For 12 nitrogen-doped crystals, the maximum atomic spin moment and maximum gap near the Fermi level were calculated with HSE06@PBE, using GPAW. The results are collected in the table that follows. Relaxation of the crystal structures preceded these calculations and was carried out with PBEsol.

```
crystal,crystal structure,defect,max. spin moment of an atom (μB),max. gap near the Fermi level (eV)
ZrHfGe2O8,I-4,"N-doped, cell of 24 atoms",0.274,2.7
Al3GaO6,R3,"N-doped, cell of 40 atoms",0.265,3.1
LaB2ClO4,P-1,"N-doped, cell of 32 atoms",0.285,4.2
Y2TaNbO8,P1,"N-doped, cell of 24 atoms",0.218,2.4
La2O3,C2/m,"N-doped, −1% biaxial strain in the (11-20) plane, cell of 30 atoms",0.271,2.3
MgCO3,R-3c,"N-doped, cell of 30 atoms",0.288,3.2
Al4SnO8,C2/m,"N-doped, cell of 39 atoms",0.222,2.9
Al2GaInO6,Cm,"N-doped, cell of 30 atoms",0.231,2.2
ZrSO,P2_13,"N-doped, cell of 24 atoms",0.231,1.9
SiO2,P4_2/mnm,"N-doped, cell of 24 atoms",0.285,4.4
Al2O3,R3m,"N-doped, cell of 35 atoms",0.242,2.9
HfGeO4,I4_1/a,"N-doped, cell of 24 atoms",0.273,2.9
```

- The spread in maximum gap near the Fermi level is bounded by N-doped ZrSO, at 1.9 eV, and N-doped SiO2, at 4.4 eV.
- A larger maximum atomic spin moment usually goes along with a larger maximum gap near the Fermi level, although the pattern is not strict.
- One departure from the rule concerns N-doped La2O3 and N-doped Al4SnO8. Although N-doped La2O3 has the larger maximum atomic spin moment (0.271 μB, compared with 0.222 μB), its maximum gap near the Fermi level of 2.3 eV is smaller than the 2.9 eV of N-doped Al4SnO8.